We calculated the minimum direct gap and ionisation energy of 15 films with (001) faces with HSE06@PBE in GPAW. The table reports the results. The crystal structures had been relaxed beforehand with a different method, PBEsol.

| crystal | crystal structure | film | minimum direct gap (eV) | ionisation energy (eV) |
|---|---|---|---|---|
| KF(001) | rock salt | 10.6 Å | 7.2 | 7.83 |
| AlHO2(001) | Pa-3 | 11.9 Å | 6.0 | 8.30 |
| LuNbO4(001) | P2/c | 5.2 Å | 6.0 | 8.57 |
| Ta2ZnO6(001) | C2 | 17.5 Å | 5.9 | 7.35 |
| ZrO2(001) | I4_1/amd | 8.0 Å | 5.4 | 7.15 |
| LiI(001) | rock salt | 5.9 Å | 5.3 | 6.70 |
| Li2HIO(001) | Pnma | 6.5 Å | 4.9 | 6.68 |
| CsI(001) | rock salt | 7.6 Å | 4.9 | 6.12 |
| K2MgH2F2(001) | I4/mmm | 6.6 Å | 4.8 | 5.08 |
| CaSe(001) | rock salt | 14.7 Å | 3.2 | 5.34 |
| Ge(001) | P4_32_12 | 5.3 Å, H-capped | 2.7 | 5.60 |
| CdS2(001) | Pa-3 | 15.7 Å | 2.4 | 5.53 |
| InSe(001) | Pnnm | 4.1 Å | 1.9 | 5.70 |
| NaMgAs(001) | P4/nmm | 14.2 Å | 1.7 | 3.39 |
| Si(001) | diamond | 21.7 Å, H-capped | 1.4 | 5.11 |

Among these crystals, KF(001) reaches the largest minimum direct gap. The crystal with the smallest minimum direct gap is Si(001). The ionisation energy broadly follows the minimum direct gap.

Compare K2MgH2F2(001) with InSe(001). The minimum direct gap is 4.8 eV for K2MgH2F2(001) and 1.9 eV for InSe(001). The ionisation energy, however, is 5.08 eV for K2MgH2F2(001) and 5.70 eV for InSe(001), so it is lower for K2MgH2F2(001). The 5 crystals that contain oxygen have a mean minimum direct gap of 5.6 eV. The others average 3.5 eV.